**Films with (110) faces: calculated surface energy and work function**

Using GPAW at the LDA level, we have calculated the surface energy and work function of 10 films with (110) faces. The results are collected in the table below.

| crystal | crystal structure | film | surface energy (J/m²) | work function (eV) |
|---|---|---|---|---|
| In2CoNi(110) | P4/mmm | 8.6 Å | 1.3 | 4.8 |
| Ag(110) | fcc | 7.1 Å | 1.4 | 4.6 |
| SrSi2(110) | I4_1/amd | 4.6 Å | 0.8 | 3.2 |
| MgAg(110) | CsCl type | 4.6 Å | 1.0 | 4.0 |
| Al2CoCu(110) | P4/mmm | 8.0 Å | 1.9 | 4.9 |
| NbAs(110) | I4_1md | 8.5 Å | 2.3 | 4.3 |
| Na3Pb2(110) | C2/m | 10.1 Å | 0.2 | 2.5 |
| NbMo(110) | I4_1/amd | 4.5 Å | 2.9 | 4.6 |
| AlRu(110) | CsCl type | 8.4 Å | 2.6 | 4.9 |
| Cr3Te(110) | Fm-3m | 8.3 Å | 1.3 | 4.3 |

In broad terms, the work function tends to be larger where the surface energy is higher. NbAs(110) and In2CoNi(110) run counter to this tendency. The surface energy of NbAs(110) (2.3 J/m²) exceeds that of In2CoNi(110) (1.3 J/m²), whereas the work function of NbAs(110) (4.3 eV) is smaller than that of In2CoNi(110) (4.8 eV).